Results for crystals that contain tantalum: density and volume per atom

We calculated density and volume per atom for 17 crystals that contain tantalum. All values come from PBE calculations carried out in Quantum ESPRESSO.

| crystal | density (g/cm³) | volume per atom (Å³) |
|---|---|---|
| TaMo7N8 (P3m1) | 9.825 | 10.19 |
| TaV4RuO12 (Cmmm) | 6.005 | 10.41 |
| TiTaGaO6 (P4_2nm) | 6.642 | 10.96 |
| Ta3Nb2VN6 (P31m) | 10.616 | 11.26 |
| TaGaO4 (Pmc2_1) | 6.896 | 12.63 |
| RbLiTa2O6 (Amm2) | 6.986 | 13.08 |
| TaMoSi2Ge2 (Amm2) | 8.812 | 15.02 |
| Sr2TaBiO6 (I4/m) | 7.261 | 15.12 |
| TaPb2SbO6 (Fm-3m) | 8.807 | 15.33 |
| TaWGe4 (P4/mmm) | 11.415 | 15.89 |
| Ta4C (Pm-3m) | 15.099 | 16.18 |
| TaW (Amm2) | 17.784 | 17.03 |
| TaAl12 (Im-3) | 3.726 | 17.30 |
| Ta2CuAgS4 (P3m1) | 7.909 | 17.36 |
| ZrTaSiGe (Pmmm) | 8.823 | 17.54 |
| Li2TaNbS6 (R3) | 4.093 | 19.48 |
| TaSi (P6_3/mmc) | 8.295 | 20.92 |

Of all the entries, TaW reaches the highest density and TaAl12 the lowest, with 17.784 g/cm³ and 3.726 g/cm³ respectively. No clear connection between volume per atom and density can be seen among these crystals. Density is the mean atomic mass divided by the volume per atom. With the mass in u and the volume in Å³, multiplying this ratio by 1.6605 gives the density in g/cm³.